## Computed density of states near the Fermi level and formation energy across crystals that contain aluminium

This table collects 11 crystals that contain aluminium. Their density of states near the Fermi level and formation energy were calculated with SIESTA at the PBE level.

| crystal | structure | DOS within 0.2 eV of the Fermi level (states/eV per atom) | formation energy (eV/atom) |
|---|---|---|---|
| AlIn3 | P-6m2 | 0.452 | 0.1107 |
| Al2Cd4CuIr | R3m | 0.383 | 0.0444 |
| AlCu2Ag | F-43m | 0.268 | -0.0901 |
| Al4Ni3Cu2Ru | P3m1 | 0.508 | -0.2762 |
| Ta3Al2C5 | C2/m | 0.182 | -0.3038 |
| Al5Ni2Cu3 | P4/mmm | 0.225 | -0.3692 |
| CaLuAl4Ge4 | P2/m | 0.201 | -0.3831 |
| SrLuAl4Ge4 | P2/m | 0.208 | -0.3842 |
| AlWN2 | P3m1 | 0.685 | -0.7596 |
| Al2CoIr | P4/mmm | 0.288 | -0.7972 |
| Nb4AlN5 | C2/m | 0.342 | -1.2310 |

Knowing the formation energy of a crystal here tells you little about its density of states near the Fermi level.